Each row holds one of 7 point defects in crystals that contain titanium, with its density of states near the Fermi level and maximum shift of a host atom as calculated by LDA in Quantum ESPRESSO.

\begin{tabular}{lrrrr}
\hline
crystal & crystal structure & defect & DOS within 0.4 eV of the Fermi level (states/eV per atom) & max. shift of a host atom (Å) \\
\hline
HfTiN2 & P4/mmm & Ti-on-Hf antisite, cell of 32 atoms & 0.380 & 0.04 \\
Ti3WN4 & P-3m1 & N vacancy (next to 6 Ti), cell of 31 atoms & 0.462 & 0.05 \\
ZrTiN2 & P4/mmm & Zr-on-Ti antisite, cell of 32 atoms & 0.367 & 0.05 \\
Ti4CN3 & Pmmm & Ti vacancy (site 1 of 3), cell of 31 atoms & 0.302 & 0.07 \\
TiN & I4/mmm & Ti vacancy, −4.5\% biaxial strain in the (001) plane, cell of 31 atoms & 0.362 & 0.07 \\
Ti2CN & R-3m & C vacancy, cell of 27 atoms & 0.310 & 0.10 \\
Ti3NbSi4 & Pmmm & Si-on-Nb antisite, cell of 32 atoms & 0.576 & 0.20 \\
\hline
\end{tabular}

Knowing the density of states near the Fermi level of a crystal here tells little about its maximum shift of a host atom. At 0.20 Å, the maximum shift of a host atom of the Si-on-Nb antisite in Ti3NbSi4 is the largest in the table. The Ti-on-Hf antisite in HfTiN2 sits at the other end with 0.04 Å.